Surface energy, mean nearest-neighbour distance and work function of films with (110) faces: calculated values

The surface energy, mean nearest-neighbour distance and work function of 10 films with (110) faces have been calculated with vdW-DF-cx, using SIESTA. The results are collected in the following table.

```
crystal      crystal structure    film  surface energy (J/m²)  mean nearest-neighbour distance (Å)  work function (eV)
GaBi(110)          zinc blende  11.2 Å                  0.489                                2.768                 4.0
Si2Sn(110)              I4/mmm   9.4 Å                  0.797                                2.673                 4.3
Al(110)                    fcc   5.7 Å                  1.173                                2.824                 4.0
YBi(110)             rock salt  13.2 Å                  1.194                                3.087                 3.6
MnNi(110)            CsCl type   6.2 Å                  2.513                                2.435                 4.4
HfRu(110)            CsCl type   9.1 Å                  2.799                                2.716                 4.1
NiPt(110)               P4/mmm   5.7 Å                  2.820                                2.573                 5.1
V2MnCo(110)             P4/mmm   4.0 Å                  3.016                                2.308                 4.3
PtRu(110)               P4/mmm  11.4 Å                  3.095                                2.658                 5.2
Co3Ni(110)              P4/mmm   3.4 Å                  3.299                                2.347                 4.4
```

Of all entries, Co3Ni(110) has the highest surface energy, at 3.299 J/m², while GaBi(110) has the lowest, at 0.489 J/m². Where the mean nearest-neighbour distance is larger, the surface energy is mostly lower. This tendency is not followed by YBi(110) and GaBi(110). Although YBi(110) has the larger mean nearest-neighbour distance (3.087 Å, compared with 2.768 Å for GaBi(110)), its surface energy of 1.194 J/m² is higher than the 0.489 J/m² of GaBi(110). PtRu(110) and MnNi(110) also depart from the tendency. Although a larger mean nearest-neighbour distance is obtained for PtRu(110) (2.658 Å, compared with 2.435 Å for MnNi(110)), its surface energy of 3.095 J/m² is higher than the 2.513 J/m² found for MnNi(110). The mean nearest-neighbour distance of Si2Sn(110), 2.673 Å, is close to that of PtRu(110), 2.658 Å. The surface energy, however, is 0.797 J/m² for Si2Sn(110) and 3.095 J/m² for PtRu(110).